Below are 10 crystals of three elements with their Fermi velocity, density of states near the Fermi level and maximum atomic spin moment. The values come from WC calculations in SIESTA. Before these calculations, the structures were relaxed with PBE.

```json
[
  {"crystal": "MnNi2Sn (Heusler)", "mean Fermi velocity (×10⁵ m/s)": 4.60, "DOS within 0.2 eV of the Fermi level (states/eV per atom)": 0.63, "max. spin moment of an atom (μB)": 3.743},
  {"crystal": "MnNiTe2 (P-3m1)", "mean Fermi velocity (×10⁵ m/s)": 4.47, "DOS within 0.2 eV of the Fermi level (states/eV per atom)": 0.51, "max. spin moment of an atom (μB)": 3.852},
  {"crystal": "FeNiB2 (Amm2)", "mean Fermi velocity (×10⁵ m/s)": 3.46, "DOS within 0.2 eV of the Fermi level (states/eV per atom)": 0.39, "max. spin moment of an atom (μB)": 1.163},
  {"crystal": "AlCoAg (P3m1)", "mean Fermi velocity (×10⁵ m/s)": 2.98, "DOS within 0.2 eV of the Fermi level (states/eV per atom)": 0.79, "max. spin moment of an atom (μB)": 1.137},
  {"crystal": "CoAg2Ru (Heusler)", "mean Fermi velocity (×10⁵ m/s)": 2.72, "DOS within 0.2 eV of the Fermi level (states/eV per atom)": 1.17, "max. spin moment of an atom (μB)": 1.918},
  {"crystal": "AlCoCu (P3m1)", "mean Fermi velocity (×10⁵ m/s)": 2.50, "DOS within 0.2 eV of the Fermi level (states/eV per atom)": 0.89, "max. spin moment of an atom (μB)": 1.133},
  {"crystal": "ScTaCo2 (P4/mmm)", "mean Fermi velocity (×10⁵ m/s)": 2.45, "DOS within 0.2 eV of the Fermi level (states/eV per atom)": 1.02, "max. spin moment of an atom (μB)": 0.843},
  {"crystal": "NiAgO2 (R-3m)", "mean Fermi velocity (×10⁵ m/s)": 2.37, "DOS within 0.2 eV of the Fermi level (states/eV per atom)": 0.55, "max. spin moment of an atom (μB)": 0.668},
  {"crystal": "VCo2Si (Heusler)", "mean Fermi velocity (×10⁵ m/s)": 1.85, "DOS within 0.2 eV of the Fermi level (states/eV per atom)": 0.98, "max. spin moment of an atom (μB)": 0.977},
  {"crystal": "VNiSi (half-Heusler)", "mean Fermi velocity (×10⁵ m/s)": 1.30, "DOS within 0.2 eV of the Fermi level (states/eV per atom)": 1.32, "max. spin moment of an atom (μB)": 0.829}
]
```

At 3.852 μB, the maximum atomic spin moment of MnNiTe2 is the largest in the table. That of NiAgO2, 0.668 μB, is the smallest. The maximum atomic spin moment and the Fermi velocity tend to rise together. MnNiTe2 and MnNi2Sn go against this: MnNiTe2 has the larger maximum atomic spin moment (3.852 μB against 3.743 μB), yet its Fermi velocity is lower (4.47 ×10⁵ m/s against 4.60 ×10⁵ m/s).